We start from a table of 9 crystals that contain selenium. The columns give the elastic constant C11 and minimum optical phonon frequency, which were obtained from PET-OMat-S+D3(BJ) calculations run in UPET 0.3.1.

```
crystal     structure  C11 (GPa)  min. optical phonon at Γ (cm⁻¹)
Cu2SnPbSe4        I-4       53.4                               18
In8Te4Se3S       P3m1       55.2                               11
Mg3Te2Se         P3m1       60.2                               21
Cu2SiPbSe4        I-4       63.0                               23
BiSb3Se6          R3m       79.8                               20
Sb2Se3           R-3m       80.5                               55
Zn3Cd2SeS4        R3m       94.4                               31
GeSeS            P3m1      112.5                              137
ZrHf2Se5S        P3m1      121.5                               22
```

Reading down the minimum optical phonon frequency column, GeSeS has the highest value at 137 cm⁻¹, and In8Te4Se3S has the lowest at 11 cm⁻¹. In most rows, the elastic constant C11 is higher when the minimum optical phonon frequency is higher. This is a tendency rather than a strict rule. An exception appears with Sb2Se3 and ZrHf2Se5S. Although Sb2Se3 has the higher minimum optical phonon frequency (55 cm⁻¹ against 22 cm⁻¹), its elastic constant C11 of 80.5 GPa is lower than the 121.5 GPa of ZrHf2Se5S.